Using LDA in GPAW, the effective electron mass and Young's modulus were calculated for 12 crystals that contain zinc, and these values make up the table below.

<table>
<tr><th>crystal</th><th>electron mass (mₑ)</th><th>Young's modulus (GPa)</th></tr>
<tr><td>Zn2SiGeP4 (I-4)</td><td>0.5</td><td>140.85</td></tr>
<tr><td>Ca3ZnO4 (Pm-3m)</td><td>0.2</td><td>213.63</td></tr>
<tr><td>CaZn3O4 (Pm-3m)</td><td>0.2</td><td>219.80</td></tr>
<tr><td>MgZn2CdO4 (Pmm2)</td><td>0.2</td><td>96.42</td></tr>
<tr><td>ZnS (zinc blende)</td><td>0.2</td><td>99.13</td></tr>
<tr><td>ZnGaInSe4 (I-4)</td><td>0.1</td><td>61.40</td></tr>
<tr><td>ZnCdSeS (R3m)</td><td>0.1</td><td>64.53</td></tr>
<tr><td>Na4Mg3ZnAs4 (I-42m)</td><td>0.1</td><td>58.52</td></tr>
<tr><td>Na2Zn3Te4 (P-43m)</td><td>0.1</td><td>22.35</td></tr>
<tr><td>ZnTe (wurtzite)</td><td>0.1</td><td>67.38</td></tr>
<tr><td>Zn2TeSe (P3m1)</td><td>0.1</td><td>72.13</td></tr>
<tr><td>Na4MgZn3As4 (I-42m)</td><td>0.1</td><td>63.47</td></tr>
</table>

- At 219.80 GPa, the Young's modulus of CaZn3O4 is the highest in the table, whereas Na2Zn3Te4 has the lowest Young's modulus, with 22.35 GPa.
- In most cases, the crystals with a higher Young's modulus are also the ones whose effective electron mass is larger, so the two properties tend to rise together.
- An example that breaks the trend is CaZn3O4, whose Young's modulus of 219.80 GPa is higher than the 140.85 GPa of Zn2SiGeP4, but whose effective electron mass of 0.2 mₑ is smaller than the 0.5 mₑ of Zn2SiGeP4.